This table holds 7 arsenic-doped crystals that contain nitrogen. Each row gives the distance to the site's neighbours and gap between filled and empty levels, calculated with r2SCAN in the unnamed code.

| crystal | crystal structure | defect | mean distance to neighbours (Å) | gap between filled and empty levels (eV) |
|---|---|---|---|---|
| MgCN2 | R-3m | As-doped, cell of 64 atoms | 1.7101 | 3.44 |
| CuBC4N4 | P-43m | As-doped, cell of 40 atoms | 1.6412 | 2.75 |
| MgGeN2 | Pna2_1 | As-doped, cell of 32 atoms | 2.3630 | 2.44 |
| Mg2InSbN4 | Pmn2_1 | As-doped, cell of 32 atoms | 1.8220 | 1.69 |
| GaN | wurtzite | As-doped, cell of 36 atoms | 2.1506 | 1.29 |
| Mg3BN3 | P6_3/mmc | As-doped, cell of 56 atoms | 2.3743 | 0.66 |
| YN | rock salt | As-doped, cell of 54 atoms | 2.6380 | 0.39 |

As a rule, a larger gap between filled and empty levels comes with a smaller distance to the site's neighbours. The rule is a tendency, not a law. An exception is As-doped MgCN2 against As-doped CuBC4N4. Its gap between filled and empty levels is larger (3.44 eV against 2.75 eV), yet its distance to the site's neighbours is larger (1.7101 Å against 1.6412 Å). The gap between filled and empty levels ranges from 0.39 eV for As-doped YN to 3.44 eV for As-doped MgCN2.